A look at bulk modulus, density, Poisson's ratio and longitudinal speed of sound in crystals that contain zirconium

What follows are the calculated bulk modulus, density, Poisson's ratio and longitudinal speed of sound of 8 crystals that contain zirconium. The method was PET-OMAD-S, and the program was UPET 0.3.1.

```
crystal     structure  bulk modulus (GPa)  density (g/cm³)  Poisson's ratio  longitudinal speed of sound (km/s)
ZrPdSi           Pnma               155.8            7.777             0.27                               5.903
ZrNb3CN3         Amm2               265.6            7.995             0.27                               7.559
Zr2HfTaN4        P3m1               252.3           11.008             0.26                               6.368
Zr5SiN8         F-43m               219.9            5.649             0.30                               7.950
Zr2TiB6          R-3m               227.9            5.695             0.15                               9.468
ZrZnCu2Se4        I-4                66.9            5.537             0.40                               3.961
ZrSiC2         P6_3mc               157.7            4.495             0.34                               7.231
ZrS2           Pca2_1                91.9            4.418             0.31                               5.735
```

At the top of the density scale sits Zr2HfTaN4, with 11.008 g/cm³. At the bottom sits ZrS2, with 4.418 g/cm³. As a rule, the density is lower where the Poisson's ratio is higher. ZrNb3CN3 and Zr2TiB6 go against this tendency. ZrNb3CN3 has the higher Poisson's ratio, 0.27 against 0.15. Yet its density is higher, 7.995 g/cm³ against 5.695 g/cm³. Split the table in two. The 3 crystals that contain nitrogen average 8.217 g/cm³ in density, and the remaining ones average 5.584 g/cm³.